**Crystals of space group Amm2, calculated estimated Vickers hardness and minimum optical phonon frequency**

For 9 crystals of space group Amm2, estimated Vickers hardness and minimum optical phonon frequency were calculated with PET-OMat-S, using UPET 0.3.1. Mean atomic mass is fixed by the formula, so it is not a result of these calculations.

```
crystal     estimated Vickers hardness (GPa)  min. optical phonon at Γ (cm⁻¹)  mean atomic mass (u)
B4PN3                                   34.0                           262.82                 14.53
AlB3P4                                  13.4                           123.45                 22.91
Al4PN3                                  11.7                           165.03                 22.62
Al2B2AsP3                               10.3                           100.68                 30.43
Si7C                                     9.7                            85.84                 26.08
GaIn3P4                                  5.0                            50.27                 67.26
In8As5P3                                 4.2                            46.00                 86.63
AlGa2InSb4                               3.7                            31.35                 96.04
In4SbAs2P                                3.6                            31.02                 95.23
```

The minimum optical phonon frequency and the estimated Vickers hardness tend to rise together: a higher minimum optical phonon frequency mostly comes with a higher estimated Vickers hardness. An exception: Al4PN3 has a higher minimum optical phonon frequency than AlB3P4 (165.03 cm⁻¹ against 123.45 cm⁻¹), while its estimated Vickers hardness is lower (11.7 GPa against 13.4 GPa). The highest estimated Vickers hardness belongs to B4PN3 (34.0 GPa), the lowest to In4SbAs2P (3.6 GPa). Split by whether they contain boron, the crystals give mean estimated Vickers hardness values of 19.2 GPa (3 crystals) and 6.3 GPa (the rest).